Calculated values of defect formation energy and outward shift of the neighbours for point defects in crystals that contain fluorine

Calculated defect formation energy and outward shift of the neighbours of 14 point defects in crystals that contain fluorine are collected in the table. All values were obtained with PBEsol in GPAW.

\begin{tabular}{lrrrr}
\hline
crystal & crystal structure & defect & defect formation energy (eV) & mean outward shift of neighbours (Å) \\
\hline
RbKAl2F8 & Cmmm & F vacancy (site 3 of 3), cell of 23 atoms & 6.5 & -0.019 \\
Sr3CaHF7 & Amm2 & F vacancy (site 4 of 5), cell of 23 atoms & 6.4 & 0.007 \\
K2Na3F5 & R-3m & F vacancy (site 2 of 3), cell of 29 atoms & 6.4 & 0.103 \\
K3SiF7 & P4/mbm & F vacancy (3-fold site), cell of 43 atoms & 6.2 & -0.131 \\
MgCdF4 & Cmmm & F vacancy (4-fold site), +1.5\% biaxial strain in the (010) plane, cell of 23 atoms & 5.2 & 0.064 \\
Mn3NiF8 & P2/m & F vacancy (site 3 of 4), cell of 23 atoms & 4.8 & -0.105 \\
BaClF & P4/nmm & Cl vacancy, cell of 23 atoms & 4.5 & -0.007 \\
Mg3NiF8 & P2/m & F vacancy (site 3 of 4), cell of 23 atoms & 4.4 & 0.006 \\
K2NiF4 & I4/mmm & K vacancy, cell of 27 atoms & 3.9 & 0.093 \\
BaIF & P4/nmm & I vacancy, cell of 23 atoms & 3.7 & -0.016 \\
AlF3 & Cmcm & Al vacancy (site 1 of 2), cell of 23 atoms & 3.7 & -0.048 \\
NiPtF6 & R-3 & Pt-on-Ni antisite, cell of 32 atoms & 3.6 & 0.055 \\
Cs2HF & R-3m & H vacancy, cell of 27 atoms & 0.9 & 0.103 \\
AlGaF6 & P4/mmm & Al-on-Ga antisite, cell of 32 atoms & -3.7 & -0.060 \\
\hline
\end{tabular}

The defect formation energy and the outward shift of the neighbours show no clear relation in this set. The F vacancy in RbKAl2F8 and the F vacancy in K2Na3F5 are close in defect formation energy (6.5 eV versus 6.4 eV) but differ clearly in outward shift of the neighbours (−0.019 Å versus 0.103 Å). All defects are treated as neutral, with energies given for atoms exchanged with the pure elements.